The effective electron mass, band gap, formation energy and density of crystals that contain scandium from calculations

We use VASP with PBE to calculate the effective electron mass, band gap, formation energy and density of 16 crystals that contain scandium. The table shows the results.

| crystal | structure | electron mass (mₑ) | band gap (eV) | formation energy (eV/atom) | density (g/cm³) |
|---|---|---|---|---|---|
| ScGaIn3N5 | R3m | 0.09 | 0.322 | −0.3053 | 5.873 |
| Sc2GaInCd2C4 | I-42m | 0.20 | 0.388 | 0.6732 | 5.482 |
| ScZn3GaO6 | R3m | 0.22 | 1.149 | −1.8953 | 5.006 |
| Y2Sc3GaN6 | Cm | 0.27 | 0.460 | −1.4542 | 5.188 |
| Sc3Al3In2N8 | Pm | 0.29 | 1.723 | −1.0547 | 4.356 |
| Y2Sc3In2N7 | Imm2 | 0.31 | 0.976 | −1.1718 | 5.878 |
| BaSc2SnO6 | R32 | 0.40 | 1.157 | −2.6401 | 5.266 |
| MgSc4ZnN4F4 | F-43m | 0.40 | 1.849 | −2.0915 | 3.583 |
| Sc6GaIn2N9 | P-31m | 0.49 | 0.984 | −1.1681 | 5.487 |
| Y2ScAlO6 | P4/mmm | 0.51 | 2.392 | −3.1057 | 4.932 |
| Sc2InBN4 | I-4m2 | 0.60 | 0.684 | −0.4446 | 5.014 |
| KScTeS | R3m | 0.72 | 0.755 | −1.4679 | 3.638 |
| ScAl3Ga2B2N8 | Cm | 0.76 | 3.099 | −0.9379 | 4.150 |
| ScTaO4 | C2/m | 0.96 | 3.560 | −3.2019 | 5.724 |
| ScAlSi2O7 | C2 | 1.77 | 4.553 | −3.0003 | 3.373 |
| Sc2Si2O7 | C2/m | 2.06 | 4.295 | −3.1740 | 3.295 |

As a rule, the table shows a larger band gap for crystals whose effective electron mass is larger. The trend breaks for Sc2InBN4 and Sc3Al3In2N8. Although the effective electron mass of Sc2InBN4 is larger (0.60 mₑ, compared with 0.29 mₑ for Sc3Al3In2N8), the band gap of Sc2InBN4 is smaller (0.684 eV, compared with 1.723 eV). The 6 crystals that contain oxygen have a mean band gap of 2.851 eV, while the others average 1.124 eV. ScAlSi2O7 has the largest band gap in the table (4.553 eV), and ScGaIn3N5 has the smallest band gap (0.322 eV).